**Films that contain iron: maximum atomic spin moment and density of states near the Fermi level**

In the following table, 13 films that contain iron are compared by their maximum atomic spin moment and density of states near the Fermi level. These values come from calculations with LDA in GPAW. Before these calculations, the crystal structures were relaxed with PBEsol, which is another method.

| crystal | crystal structure | film | max. spin moment of an atom (μB) | DOS within 0.2 eV of the Fermi level (states/eV per atom) |
|---|---|---|---|---|
| FeSe(10-10) | NiAs type | 12.9 Å | 2.0 | 1.2 |
| FeCo3(001) | – | 8 Å, Fe at the surface | 2.5 | 1.2 |
| Fe2TeSe(100) | Pmmn | 7.8 Å | 1.1 | 1.1 |
| Fe3Co(010) | Cmmm | 5.9 Å | 2.5 | 1.0 |
| FePt(110) | P4/mmm | 3.8 Å | 2.9 | 1.0 |
| CaFe2As2(100) | I4/mmm | 5.9 Å | 1.5 | 1.0 |
| CaFe2P2(100) | I4/mmm | 5.7 Å | 0.4 | 0.9 |
| Fe2As(001) | P4/nmm | 11.5 Å | 2.3 | 0.8 |
| Fe2CoPd(110) | P4/mmm | 5.7 Å | 2.9 | 0.8 |
| AlFe2B2(100) | Cmmm | 7.2 Å | 0.9 | 0.7 |
| FeSn2(101) | I4/mcm | 4.1 Å | 2.1 | 0.7 |
| FeCo2NiB4(010) | – | 8 Å, Ni at the surface | 0.8 | 0.7 |
| FeB(001) | Pnma | 4.0 Å | 2.2 | 0.6 |

In this table, there is no clear relation between the density of states near the Fermi level and the maximum atomic spin moment. The mean maximum atomic spin moment is 1.3 μB for the 3 crystals that contain boron and 2.0 μB for the others.